Below are the surface energy and mean nearest-neighbour distance of 12 films with (111) faces, all calculated in SevenNet 0.13.0 at the SevenNet-l3i5 level.

| crystal | crystal structure | film | surface energy (J/m²) | mean nearest-neighbour distance (Å) |
|---|---|---|---|---|
| Al2Pt(111) | antifluorite | 6.8 Å | 1.03 | 2.5078 |
| Mg2Sn(111) | antifluorite | 7.8 Å | 0.35 | 2.8837 |
| TaAg3(111) | Cu3Au type | 7.2 Å | 0.93 | 2.8749 |
| FePd3(111) | Cu3Au type | 6.6 Å | 1.32 | 2.6501 |
| Fe3Pt(111) | Cu3Au type | 6.4 Å | 1.62 | 2.5081 |
| Mg2Si(111) | antifluorite | 11.0 Å | 0.48 | 2.7136 |
| NiCu3(111) | Cu3Au type | 4.1 Å | 1.35 | 2.4522 |
| Cu3Au(111) | Cu3Au type | 6.5 Å | 1.09 | 2.6236 |
| Al3Rh(111) | Cu3Au type | 11.1 Å | 0.63 | 2.6173 |
| W(111) | bcc | 5.5 Å | 5.72 | 2.5979 |
| Fe3Pd(111) | Cu3Au type | 4.2 Å | 1.48 | 2.4158 |
| Co(111) | fcc | 16.0 Å | 1.82 | 2.4701 |

Where the mean nearest-neighbour distance is larger, the surface energy tends to be lower. W(111) goes against this: its mean nearest-neighbour distance is larger than that of NiCu3(111) (2.5979 Å against 2.4522 Å), yet its surface energy is higher (5.72 J/m² against 1.35 J/m²).